Each row is one of 9 crystals of space group P2_1, and the columns give the density, mean nearest-neighbour distance and band gap. The numbers are calculated, using PBE+D3(BJ) as implemented in VASP 6.6.1.

| crystal | density (g/cm³) | mean nearest-neighbour distance (Å) | band gap (eV) |
|---|---|---|---|
| SbAsSeSI2 | 5.424 | 2.6386 | 1.3 |
| SbP | 5.548 | 2.5726 | 0.0 |
| KNbCl6 | 2.467 | 2.4737 | 2.2 |
| AsP | 4.473 | 2.3676 | 0.0 |
| Sb3AsO6 | 5.432 | 1.9299 | 2.9 |
| SiGeO4 | 3.208 | 1.6731 | 4.0 |
| Li2H2SeO5 | 2.612 | 1.5138 | 4.1 |
| Li2H2SO5 | 2.103 | 1.4210 | 5.9 |
| CuH4C5SN3 | 2.103 | 1.2345 | 1.3 |

Take SbAsSeSI2 and Sb3AsO6, with density values of 5.424 g/cm³ and 5.432 g/cm³. Those are nearly the same, but the mean nearest-neighbour distance comes out as 2.6386 Å for SbAsSeSI2 and 1.9299 Å for Sb3AsO6. As a rough pattern, crystals with a higher density also tend to have a larger mean nearest-neighbour distance, though not every pair follows it.

Sb3AsO6 and KNbCl6 go against the trend. Sb3AsO6 has the higher density of the two (5.432 g/cm³ versus 2.467 g/cm³), but its mean nearest-neighbour distance of 1.9299 Å is smaller than the 2.4737 Å we get for KNbCl6. Group the crystals into those that contain antimony, 3 of them, and the others. The mean density is 5.468 g/cm³ for the first group and 2.828 g/cm³ for the second.